Calculated maximum zone-centre phonon frequency without LO shift, volume per atom and band gap for crystals of three elements

The table below lists the maximum zone-centre phonon frequency without LO shift, volume per atom and band gap of 20 crystals of three elements, which I calculated with PBEsol in VASP.

```
crystal   structure  max. phonon at Γ, no LO shift (cm⁻¹)  volume per atom (Å³)  band gap (eV)
CaCN2         I-42d                                  2071                 19.00            3.6
B2CS            R3m                                  1031                  8.93            0.8
NaReO4     I4_1/amd                                   993                 16.66            3.9
YAl3N4           Cm                                   731                 12.17            2.4
Ag3AsO4       P-43n                                   731                 14.15            0.0
K2NiF6        Fm-3m                                   641                 14.56            1.7
TiWC2          Pmm2                                   639                 10.43            0.0
MgZn3O4        Pmm2                                   551                 11.84            1.1
LaOF           R-3m                                   454                 15.52            4.2
Pd6Si2Ge      P-62m                                   353                 14.20            0.0
Al3InSb4      P-43m                                   320                 30.54            0.8
GaIn3P4       I-43m                                   302                 19.29            0.0
SiSn2Pb       P-4m2                                   301                 32.01            0.0
MgCdSe2       P-4m2                                   280                 27.15            1.4
NaSiSn       P4/nmm                                   250                 26.07            0.0
MgHgBi       P4/nmm                                   222                 25.06            0.0
Ba2PI          R-3m                                   206                 38.74            1.1
TaNbRu2      P4/mmm                                   204                 15.57            0.0
KLaSe2         R-3m                                   169                 31.35            2.2
GaTlSb2      P4/mmm                                    93                 25.78            0.0
```

Crystals with a higher maximum zone-centre phonon frequency without LO shift tend to have a smaller volume per atom, though not in every case. One exception is CaCN2: its maximum zone-centre phonon frequency without LO shift is higher than that of MgZn3O4 (2071 cm⁻¹ against 551 cm⁻¹), yet its volume per atom is larger (19.00 Å³ against 11.84 Å³). I split the table into the 3 crystals that contain carbon and the remainder. The mean maximum zone-centre phonon frequency without LO shift is 1247 cm⁻¹ in the first group and 400 cm⁻¹ in the second.

Band gaps from PBEsol usually underestimate the measured values.